**Change in volume per atom and distance to the site's neighbours of point defects in crystals that contain arsenic**

The change in volume per atom and distance to the site's neighbours of 10 point defects in crystals that contain arsenic were calculated with r2SCAN+D3(BJ) in the unnamed code, and the results are collected in the following table.

```
crystal,crystal structure,defect,change in volume (%),mean distance to neighbours (Å)
In4As3P,Cmm2,16.7% Sn,2.9,2.759
GaInAs2,R3m,"Sn-doped, cell of 28 atoms",2.5,2.692
Ga2AgAsSe2,I-4m2,"Sn-doped, cell of 30 atoms",2.1,2.697
SrCuAs,P6_3/mmc,6.25% Sn,1.3,2.546
Ga2SbAs,Pmm2,8.33% Sn,0.9,2.595
Al6SbAs5,P3m1,"Hg-doped, cell of 48 atoms",0.7,2.602
Sn2AsPCl2,Pm,12.5% S,0.4,2.544
Al5As2P3,I-4m2,"Zn-doped, cell of 50 atoms",-0.1,2.423
GaIn3AsP3,Cm,"Cd-doped, cell of 32 atoms",-0.2,2.539
InAs,zinc blende,"Ti-doped, cell of 32 atoms",-0.7,2.516
```

If we order the crystals by change in volume per atom, the distance to the site's neighbours mostly increases along the list, so a larger change in volume per atom tends to come with a larger distance to the site's neighbours. SrCuAs with 6.25% Sn and Hg-doped Al6SbAs5 go against this tendency. SrCuAs with 6.25% Sn has the larger change in volume per atom (1.3 % against 0.7 %), yet its distance to the site's neighbours is smaller: 2.546 Å against 2.602 Å. The change in volume per atom is largest for In4As3P with 16.7% Sn, at 2.9 %, and smallest for Ti-doped InAs, at -0.7 %.